We calculated the density and Poisson's ratio of 8 crystals that contain palladium with MACE-MPA-0 in MACE, and the results are listed below.

```
crystal,density (g/cm³),Poisson's ratio
NiPdSi2 (Pmn2_1),6.81,0.3165
Rb2Pd3Te4 (Fddd),5.78,0.3551
NiPdSiGe (Pmn2_1),7.77,0.3270
CoPd2Si6 (Immm),5.39,0.4364
PdPt3Si4 (Pmc2_1),11.06,0.3362
Mn2Ni4AuPd (Pmmm),10.27,0.3021
Pd4Se5S3 (R3),6.54,0.3557
Co3Cu2Pd (P3m1),9.32,0.2922
```

No crystal here goes above the density of PdPt3Si4, which is 11.06 g/cm³, or below that of CoPd2Si6, which is 5.39 g/cm³. On the whole, crystals with a higher density have a lower Poisson's ratio, though not every pair follows this. Not every crystal fits, though. PdPt3Si4 has a higher density than NiPdSi2 (11.06 g/cm³ against 6.81 g/cm³), yet a higher Poisson's ratio (0.3362 against 0.3165).